**Calculated density of states near the Fermi level and net spin moment per atom for crystals that contain palladium**

For 17 crystals that contain palladium, PBEsol calculations in FLEUR yield the density of states near the Fermi level and net spin moment per atom shown in the table. These calculations use structures previously relaxed with PBE.

```
crystal              DOS within 0.2 eV of the Fermi level (states/eV per atom)  net moment per atom (μB)
NiPd (P3m1)                                                               1.69                     0.531
NiPd (C2/m)                                                               1.59                     0.538
Ni3Pd2 (C2/m)                                                             1.66                     0.562
Ni3Pd (Cu3Au type)                                                        1.72                     0.606
MnPd4 (I4/mmm)                                                            1.18                     0.864
CoNi2Pd (C2/m)                                                            1.26                     0.869
CoPd (CsCl type)                                                          1.69                     1.128
MnNiPdPt (Pmmm)                                                           0.94                     1.181
SmZn2Pd2 (I4/mmm)                                                         2.21                     1.200
Co4Pd (Immm)                                                              1.11                     1.441
Fe2CoNiPd2 (Amm2)                                                         0.80                     1.496
FeCo2Pd (P4mm)                                                            0.87                     1.629
Fe2Co2NiPd (P4/mmm)                                                       0.92                     1.675
Fe3CoNiPd (P4mm)                                                          1.12                     1.886
MnFePd2 (I-4m2)                                                           0.74                     1.891
Fe3Co2Pd (P4/mmm)                                                         0.69                     2.042
Fe5Co4Pd (P4/mmm)                                                         0.70                     2.127
```

Fe5Co4Pd has the largest net spin moment per atom in the table, at 2.127 μB, and NiPd (P3m1) the smallest, at 0.531 μB. Crystals with a larger net spin moment per atom mostly have a lower density of states near the Fermi level.

One exception is SmZn2Pd2 compared with NiPd (C2/m). Its net spin moment per atom is larger (1.200 μB against 0.538 μB), while its density of states near the Fermi level is higher (2.21 states/eV per atom against 1.59 states/eV per atom). Splitting the table, the 7 crystals that contain iron give a mean net spin moment per atom of 1.821 μB, the remaining ones 0.892 μB. MnNiPdPt and SmZn2Pd2 share almost the same net spin moment per atom (1.181 μB, 1.200 μB) and still differ clearly in density of states near the Fermi level (0.94 states/eV per atom, 2.21 states/eV per atom).